This page collects calculated minimum direct gaps for 13 crystals that contain indium. The calculations were carried out in SIESTA at the LDA level. The calculations were done on structures that had previously been relaxed with PBEsol. Unlike the other columns, the mean atomic mass follows directly from the formula.

```
crystal,structure,minimum direct gap (eV),mean atomic mass (u)
Ga3InO6,Cm,1.7,42
Ca2YInSe5,Cmc2_1,1.3,75
ScAlInN3,I4mm,0.8,38
Al2InSbAs2,Imm2,0.6,73
InAlN2,Pna2_1,1.8,42
AlGaInAs3,P3m1,0.1,73
Al2InAs2P,I-4m2,1.2,58
MgAlInO4,R3m,2.8,33
Al7InN8,Pm,3.0,26
AlIn2N3,P-3m1,1.3,50
Al3In2AsP4,R3m,1.7,51
YSc2In2N5,R-3m,1.7,48
AlInP2,P3m1,1.6,51
```

- Crystals with a larger minimum direct gap tend to have a lower mean atomic mass.
- This does not hold for every pair. Al3In2AsP4 has a larger minimum direct gap than ScAlInN3 (1.7 eV against 0.8 eV), but a higher mean atomic mass (51 u against 38 u).
- For Al7InN8, a minimum direct gap of 3.0 eV is calculated, which is the largest in the table. The smallest minimum direct gap is that of AlGaInAs3, 0.1 eV.